GPAW 26.7.0 calculations at the PBE level supplied the volume per atom and density of states near the Fermi level of the 13 crystals of space group Pmmn collected here.

| crystal | volume per atom (Å³) | DOS within 0.2 eV of the Fermi level (states/eV per atom) |
|---|---|---|
| BaLi2Si | 24.9 | 0.118 |
| AlSb | 23.7 | 0.497 |
| Zr2SiC | 16.2 | 0.277 |
| TiTaSiGe | 15.9 | 0.470 |
| Hf2SiC | 15.9 | 0.266 |
| Cu3Sn | 14.7 | 0.283 |
| NiGe | 13.4 | 0.331 |
| Ti2SiC | 13.3 | 0.398 |
| TiNi2Ge | 12.8 | 0.521 |
| TaNi3 | 12.4 | 0.634 |
| Hf2CN | 12.2 | 0.193 |
| NiSi | 11.7 | 0.291 |
| HfTiC2 | 11.5 | 0.148 |

Across the table, volumes per atom run from 11.5 Å³ for HfTiC2 to 24.9 Å³ for BaLi2Si. Knowing the density of states near the Fermi level of a crystal here says little about its volume per atom. No simple trend in volume per atom appears down the group: Ti2SiC 13.3 Å³, Zr2SiC 16.2 Å³, Hf2SiC 15.9 Å³.